Below you'll find the density, shortest interatomic distance and band gap of 6 crystals that contain oxygen. Everything was calculated in the unnamed code at the PBE level.

| crystal | structure | density (g/cm³) | shortest distance (Å) | band gap (eV) |
|---|---|---|---|---|
| HgO | P3_121 | 9.52 | 2.03 | 1.62 |
| IrO2 | rutile | 11.41 | 1.98 | 0.00 |
| LaAlO3 | cubic perovskite | 6.41 | 1.91 | 3.50 |
| AlZnInO4 | R3m | 5.55 | 1.90 | 1.76 |
| SiO2 | rutile | 4.13 | 1.77 | 5.04 |
| GeO2 | P3_121 | 4.02 | 1.77 | 3.22 |

Crystals with a larger shortest interatomic distance mostly have a smaller band gap. HgO and IrO2 don't follow the trend. The shortest interatomic distance of HgO is 2.03 Å, that of IrO2 1.98 Å, yet HgO has the larger band gap: 1.62 eV against 0.00 eV. The range of band gap runs from 0.00 eV for IrO2 up to 5.04 eV for SiO2.